Table of surface energy, density of states near the Fermi level and work function for films with (110) faces that contain selenium

Below are 8 films with (110) faces that contain selenium with their surface energy, density of states near the Fermi level and work function, each calculated with PBE using VASP.

```json
[
  {"crystal": "GaInSe2(110)", "crystal structure": "P4/mmm", "film": "5.8 Å", "surface energy (J/m²)": 0.1, "DOS within 0.2 eV of the Fermi level (states/eV per atom)": 0.4, "work function (eV)": 4.445},
  {"crystal": "InSe(110)", "crystal structure": "rock salt", "film": "10.5 Å", "surface energy (J/m²)": 0.2, "DOS within 0.2 eV of the Fermi level (states/eV per atom)": 0.4, "work function (eV)": 4.329},
  {"crystal": "Ni3Se4(110)", "crystal structure": "C2/m", "film": "10.4 Å", "surface energy (J/m²)": 0.4, "DOS within 0.2 eV of the Fermi level (states/eV per atom)": 0.6, "work function (eV)": 5.053},
  {"crystal": "AgSe(110)", "crystal structure": "zinc blende", "film": "10.5 Å", "surface energy (J/m²)": 0.2, "DOS within 0.2 eV of the Fermi level (states/eV per atom)": 1.0, "work function (eV)": 5.823},
  {"crystal": "PdSe2(110)", "crystal structure": "Pa-3", "film": "6.6 Å", "surface energy (J/m²)": 0.5, "DOS within 0.2 eV of the Fermi level (states/eV per atom)": 0.6, "work function (eV)": 4.978},
  {"crystal": "AlGeAsSe(110)", "crystal structure": "P4/mmm", "film": "5.5 Å", "surface energy (J/m²)": 0.2, "DOS within 0.2 eV of the Fermi level (states/eV per atom)": 0.2, "work function (eV)": 4.460},
  {"crystal": "CuSe2(110)", "crystal structure": "Pa-3", "film": "8.7 Å", "surface energy (J/m²)": 0.3, "DOS within 0.2 eV of the Fermi level (states/eV per atom)": 0.5, "work function (eV)": 5.196},
  {"crystal": "Cr3Se4(110)", "crystal structure": "C2/m", "film": "10.5 Å", "surface energy (J/m²)": 0.5, "DOS within 0.2 eV of the Fermi level (states/eV per atom)": 0.4, "work function (eV)": 4.882}
]
```

Where the density of states near the Fermi level is higher, the work function is mostly larger as well. Compare InSe(110) and AlGeAsSe(110): the density of states near the Fermi level is 0.4 states/eV per atom against 0.2 states/eV per atom, the work function 4.329 eV against 4.460 eV, so InSe(110) combines a higher density of states near the Fermi level with a work function that is smaller.